**Results on substitution energy, distance to the site's neighbours and change in volume per atom for gallium-doped crystals**

Below are the substitution energy, distance to the site's neighbours and change in volume per atom of 7 gallium-doped crystals. All values come from MACE-MPA-0+D3(BJ) calculations run in MACE.

```
crystal,crystal structure,defect,substitution energy (eV),mean distance to neighbours (Å),change in volume (%)
NaCdSb,Pnma,"Ga-doped, cell of 24 atoms",0.166,2.7986,-0.682
Cd4TeSeS2,P3m1,"Ga-doped, cell of 32 atoms",0.272,2.4548,-1.206
MnAlFe2,Immm,"Ga-doped, +0.75% biaxial strain in the (100) plane, cell of 32 atoms",0.563,2.4544,0.185
SiGe,R-3m,"Ga-doped, cell of 28 atoms",0.190,2.4092,0.515
ZnN2O6,Pa-3,"Ga-doped, cell of 36 atoms",-0.105,2.0491,0.013
SiC,zinc blende,"Ga-doped, cell of 54 atoms",1.624,1.9975,0.746
C,Ia-3,"Ga-doped, cell of 32 atoms",4.425,1.8657,4.879
```

Where the substitution energy is higher, the change in volume per atom is usually larger too. The trend does not hold for Ga-doped Cd4TeSeS2 and Ga-doped ZnN2O6. Although Ga-doped Cd4TeSeS2 has the higher substitution energy (0.272 eV against -0.105 eV), its change in volume per atom is smaller: -1.206 % against 0.013 %. For substitution energy, the range runs from -0.105 eV for Ga-doped ZnN2O6 up to 4.425 eV for Ga-doped C. Each defect is neutral, and its energy is for atoms exchanged with the pure elements.